What this table holds is the energy above the bulk and density of states at the Fermi level of 7 sheets that contain sulfur. None of it is measured: every value comes from PBE+D3(BJ) calculations run in VASP.

```
crystal	form	energy above the bulk (J/m²)	DOS at the Fermi level (states/eV per atom)
TiSnSe2S2	3 layers	0.378	0.211
ScSbTe2S	3 layers	0.893	0.228
GaTlTeS	4 layers	0.334	0.239
CdSiS3	single layer	0.406	0.322
MgTiP2S6	2 layers	0.359	0.336
NbSnSeS3	single layer	0.398	0.439
TiPS3	3 layers	0.436	0.509
```

As far as this table goes, the energy above the bulk and the density of states at the Fermi level have no clear connection. If you run down the column, TiPS3 has the highest density of states at the Fermi level at 0.509 states/eV per atom, and TiSnSe2S2 has the lowest at 0.211 states/eV per atom.